**Screening of crystals of space group Pmm2 that contain ruthenium: lattice parameter b and Fermi velocity**

This table reports calculated lattice parameter b and Fermi velocity for 6 crystals of space group Pmm2 that contain ruthenium. All values come from PBEsol calculations performed in CP2K.

```
crystal  b (Å)  mean Fermi velocity (×10⁵ m/s)
Ru2AsSe  3.356                            3.05
Ru2AsTe  3.659                            3.40
Ru2AsS   3.565                            3.48
CoRu3    4.154                            3.83
PtRuW2   4.451                            4.31
IrRu3    4.283                            6.05
```

The lattice parameter b ranges from 3.356 Å for Ru2AsSe to 4.451 Å for PtRuW2. The data suggest a general tendency: where the lattice parameter b is larger, the Fermi velocity is usually higher too. Ru2AsTe and Ru2AsS go against this tendency. Ru2AsTe has the larger lattice parameter b of the two (3.659 Å against 3.565 Å). Yet its Fermi velocity is lower: 3.40 ×10⁵ m/s against 3.48 ×10⁵ m/s. Along the series Ru2AsS 3.565 Å, Ru2AsSe 3.356 Å, Ru2AsTe 3.659 Å, in which one element moves down a group of the periodic table, the lattice parameter b does not change in one direction throughout.